**A table of longitudinal speed of sound, mean nearest-neighbour distance and shear modulus for crystals that contain manganese**

Here we look at 12 crystals that contain manganese. For each one, the table gives the longitudinal speed of sound, mean nearest-neighbour distance and shear modulus as calculated with SevenNet-l3i5 using SevenNet.

\begin{tabular}{lrrr}
\hline
crystal & longitudinal speed of sound (km/s) & mean nearest-neighbour distance (Å) & shear modulus (GPa) \\
\hline
CaMnTe2 (C2/m) & 3.506 & 3.026 & 17.6 \\
MnCrSb2 (Pnnm) & 3.968 & 2.726 & 33.3 \\
MnS (rock salt) & 4.908 & 2.560 & 40.4 \\
ScZrVMn (Pmmm) & 4.919 & 2.808 & 23.6 \\
V3Mn3Sn2 (Amm2) & 5.035 & 2.482 & 42.6 \\
MnFe6Co (P4/mmm) & 5.036 & 2.457 & 60.5 \\
MnCoNiPt (Pmm2) & 5.039 & 2.498 & 85.3 \\
MnFeNi2 (P-6m2) & 5.809 & 2.443 & 85.6 \\
MnW3B8 (Pm) & 6.734 & 1.911 & 128.1 \\
MnFe2CoB2 (Cmm2) & 7.060 & 2.127 & 102.2 \\
MnCoB2 (Amm2) & 7.940 & 1.967 & 109.7 \\
MnCo3 (P4/mmm) & 8.095 & 2.411 & 109.8 \\
\hline
\end{tabular}

- As a general pattern, the mean nearest-neighbour distance tends to be smaller where the shear modulus is higher. Some crystals may not follow it.
- Not every pair follows it. Compare MnCoNiPt and V3Mn3Sn2: the shear modulus of MnCoNiPt is 85.3 GPa, that of V3Mn3Sn2 is 42.6 GPa, but for the mean nearest-neighbour distance we find 2.498 Å for MnCoNiPt and 2.482 Å for V3Mn3Sn2, so the mean nearest-neighbour distance of MnCoNiPt is larger.
- Here is another way to group the data. Taking only the 3 crystals that contain boron, the mean shear modulus is 113.3 GPa. All the others give 55.4 GPa.